For this screening we calculated the density of states near the Fermi level and maximum atomic spin moment of 10 point defects in crystals that contain cobalt using LDA as implemented in the unnamed plane-wave code, and the results are collected in the table.

| crystal | crystal structure | defect | DOS within 0.4 eV of the Fermi level (states/eV per atom) | max. spin moment of an atom (μB) |
|---|---|---|---|---|
| Co2Ni2Pd | I4mm | Ag-doped, cell of 25 atoms | 1.213 | 1.714 |
| MnGaCo2 | Heusler | Ge-doped, cell of 32 atoms | 0.636 | 2.639 |
| Fe3CoNi8 | P2/m | Fe-on-Ni antisite (site 2 of 5), cell of 24 atoms | 0.908 | 2.632 |
| CoSi | CsCl type | Zn-doped, cell of 32 atoms | 0.795 | 0.000 |
| Ti4Co7Ge6 | Im-3m | Co-on-Ti antisite, cell of 34 atoms | 0.697 | 0.841 |
| MnCoNi3Pt3 | P-4m2 | Pt-on-Co antisite, cell of 32 atoms | 1.351 | 2.867 |
| FeCoO4 | – | Cu-doped, sheet, cell of 36 atoms | 0.710 | 1.755 |
| GdCo3B2 | P6/mmm | 8.33% C | 0.521 | 6.875 |
| Co3Pd | Pmm2 | 4.17% Cu | 0.947 | 1.744 |
| Fe3CoB2 | Fmm2 | Fe-on-Co antisite, +1.6% biaxial strain in the (010) plane, cell of 24 atoms | 0.934 | 1.595 |

We see no clear connection between the maximum atomic spin moment and the density of states near the Fermi level across these crystals. At the top of the range, the density of states near the Fermi level of the Pt-on-Co antisite in MnCoNi3Pt3 is highest, at 1.351 states/eV per atom. At the bottom sits GdCo3B2 with 8.33% C, with 0.521 states/eV per atom. Of all the crystals, 3 contain nickel. Their mean density of states near the Fermi level is 1.157 states/eV per atom, against 0.749 states/eV per atom for the remaining ones.